## Computed change in volume per atom, substitution energy and distance to the site's neighbours of point defects in crystals that contain lanthanum

For 11 point defects in crystals that contain lanthanum, the table gives the change in volume per atom, substitution energy and distance to the site's neighbours as calculated with PET-OMAD-S. The calculations were run in UPET.

| crystal | crystal structure | defect | change in volume (%) | substitution energy (eV) | mean distance to neighbours (Å) |
|---|---|---|---|---|---|
| La3Si2 | P4/mbm | Ge-doped, cell of 30 atoms | 0.3 | -0.294 | 2.4728 |
| La2Mg17 | P6_3/mmc | Zn-doped, cell of 38 atoms | -1.3 | -0.116 | 3.1539 |
| La5Pb3Cl | P6_3/mcm | Si-doped, cell of 36 atoms | -1.0 | -0.082 | 3.5070 |
| LaZn | CsCl type | Al-doped, cell of 32 atoms | 0.3 | -0.079 | 3.1989 |
| LaHg | CsCl type | Na-doped, cell of 32 atoms | -0.7 | 0.551 | 3.3045 |
| LaIrGe3 | I4mm | In-doped, cell of 25 atoms | 1.6 | 0.732 | 2.5852 |
| La2Sb | I4/mmm | Sn-doped, cell of 30 atoms | 0.3 | 0.747 | 3.3693 |
| LaRu2P2 | I4/mmm | Ba-doped, cell of 25 atoms | 2.7 | 0.923 | 3.3314 |
| LaMo6S8 | R-3 | Br-doped, cell of 30 atoms | 2.0 | 0.926 | 2.6526 |
| La3Pd4 | R-3 | Ba-doped, cell of 28 atoms | 1.1 | 1.180 | 3.2594 |
| KLaTi2O6 | Amm2 | Bi-doped, cell of 40 atoms | 0.5 | 3.718 | 2.7333 |

The lowest substitution energy belongs to Ge-doped La3Si2, at -0.294 eV. The highest belongs to Bi-doped KLaTi2O6, at 3.718 eV. On the whole, the change in volume per atom tends to be larger where the substitution energy is higher. Bi-doped KLaTi2O6 and Ba-doped LaRu2P2 go against this. The substitution energy of Bi-doped KLaTi2O6 is higher (3.718 eV against 0.923 eV), but its change in volume per atom is smaller than that of Ba-doped LaRu2P2 (0.5 % against 2.7 %).

The defect energies assume neutral defects, with atoms exchanged with the pure elements.